Distance to the site's neighbours, change in volume per atom and density of states near the Fermi level of bismuth-doped crystals from calculation

Calculations with PBEsol in the unnamed plane-wave code supply the distance to the site's neighbours, change in volume per atom and density of states near the Fermi level of 13 bismuth-doped crystals, and the table collects the results.

\begin{tabular}{lrrrrr}
\hline
crystal & crystal structure & defect & mean distance to neighbours (Å) & change in volume (\%) & DOS within 0.4 eV of the Fermi level (states/eV per atom) \\
\hline
RuO2 & Pa-3 & Bi-doped, cell of 24 atoms & 2.238 & 6.2 & 0.6 \\
Ti3Nb2CN4 & Cm & Bi-doped, cell of 30 atoms & 2.321 & 3.7 & 0.4 \\
TiNb2N3 & Cmcm & Bi-doped, cell of 24 atoms & 2.387 & 4.9 & 0.3 \\
TaNbN2 & P-6m2 & Bi-doped, cell of 36 atoms & 2.413 & 2.5 & 0.2 \\
Co3Ni2Si10 & C2/m & Bi-doped, cell of 45 atoms & 2.482 & 2.9 & 0.2 \\
NiSi2 & fluorite & Bi-doped, cell of 24 atoms & 2.518 & 5.9 & 0.3 \\
Si5Ge5Pb2 & P3m1 & Bi-doped, cell of 36 atoms & 2.623 & 0.6 & 0.2 \\
BaZnPdSb2 & P4/nmm & Bi-doped, cell of 30 atoms & 2.797 & 0.7 & 0.3 \\
Pt2SiGe & P2\_1/m & Bi-doped, cell of 32 atoms & 2.842 & 3.2 & 0.3 \\
ZrCo2Si2 & I4/mmm & Bi-doped, cell of 25 atoms & 2.991 & 2.6 & 0.6 \\
Mg4CdTe4Se & R-3m & Bi-doped, cell of 30 atoms & 3.030 & 0.5 & 0.2 \\
La2Sb & I4/mmm & Bi-doped, cell of 30 atoms & 3.380 & 0.4 & 1.2 \\
Th2SbN2 & I4/mmm & Bi-doped, −2\% biaxial strain in the (001) plane, cell of 25 atoms & 3.821 & 0.5 & 0.2 \\
\hline
\end{tabular}

On the whole, the distance to the site's neighbours and the change in volume per atom move in opposite directions: where the distance to the site's neighbours is larger, the change in volume per atom is mostly smaller, with some exceptions. Bi-doped Pt2SiGe and Bi-doped TaNbN2 run against this tendency. Bi-doped Pt2SiGe has the larger distance to the site's neighbours (2.842 Å against 2.413 Å), while its change in volume per atom of 3.2 % is larger than the 2.5 % of Bi-doped TaNbN2.

The two ends of the table in distance to the site's neighbours are Bi-doped Th2SbN2, with 3.821 Å, and Bi-doped RuO2, with 2.238 Å, the former having the largest distance to the site's neighbours and the latter the smallest distance to the site's neighbours. A close similarity in distance to the site's neighbours does not guarantee one in change in volume per atom. Bi-doped BaZnPdSb2 (2.797 Å) and Bi-doped Pt2SiGe (2.842 Å) are a case in point, with a change in volume per atom of 0.7 % and 3.2 %. A mean distance to the site's neighbours of 3.333 Å is found for the 3 crystals that contain antimony, against 2.585 Å for all the rest.